This table holds calculated values for 6 films with (111) faces that contain nickel. It gives their mean nearest-neighbour distance, density of states near the Fermi level and work function. LDA in VASP was used.

| crystal | crystal structure | film | mean nearest-neighbour distance (Å) | DOS within 0.2 eV of the Fermi level (states/eV per atom) | work function (eV) |
|---|---|---|---|---|---|
| NiRu2(111) | – | 13 Å, Ni at the surface | 2.538 | 1.5 | 5.1 |
| Ni5Ru2(111) | – | 14 Å, Ru at the surface | 2.422 | 1.6 | 5.6 |
| Ni5Pd2(111) | – | 14 Å, Pd at the surface | 2.415 | 1.5 | 5.6 |
| FeNi3(111) | Cu3Au type | 6.0 Å | 2.411 | 1.1 | 5.4 |
| Ni(111) | fcc | 5.9 Å | 2.401 | 1.9 | 5.5 |
| NiSi2(111) | fluorite | 9.3 Å | 2.293 | 0.3 | 4.6 |

The density of states near the Fermi level ranges from 0.3 states/eV per atom for NiSi2(111) to 1.9 states/eV per atom for Ni(111). The density of states near the Fermi level and the work function tend to rise together. A higher density of states near the Fermi level mostly goes with a larger work function. The tendency does not hold for Ni(111) and Ni5Pd2(111). The density of states near the Fermi level of Ni(111) is higher (1.9 states/eV per atom, against 1.5 states/eV per atom for Ni5Pd2(111)). Its work function is smaller (5.5 eV, against 5.6 eV).